Crystals of space group F-43m that contain selenium: lattice parameter a and minimum optical phonon frequency

With SevenNet-l3i5 in SevenNet, we calculate the lattice parameter a and minimum optical phonon frequency of 9 crystals of space group F-43m that contain selenium and list them below.

| crystal | a (Å) | min. optical phonon at Γ (cm⁻¹) |
|---|---|---|
| Al5CuSe8 | 10.63 | 78.5 |
| Ga5CuSe8 | 10.78 | 24.6 |
| LiAlFe4Se8 | 10.27 | 42.7 |
| GaW4Se8 | 10.28 | 59.7 |
| SrCrPbBiSe6 | 10.46 | -96.2 |
| SrCrCdBiSe6 | 10.44 | -91.9 |
| LiAlNi4Se8 | 10.29 | 55.9 |
| In5CuSe8 | 11.40 | 27.5 |
| InBSeF4 | 7.50 | -81.6 |

In this table, the minimum optical phonon frequency and the lattice parameter a show no clear relation. On average, the minimum optical phonon frequency is 59.0 cm⁻¹ for the 3 crystals that contain aluminium and -26.3 cm⁻¹ for the others. We write imaginary phonon frequencies here with a minus sign. Any such entry indicates that this form of the structure is unstable.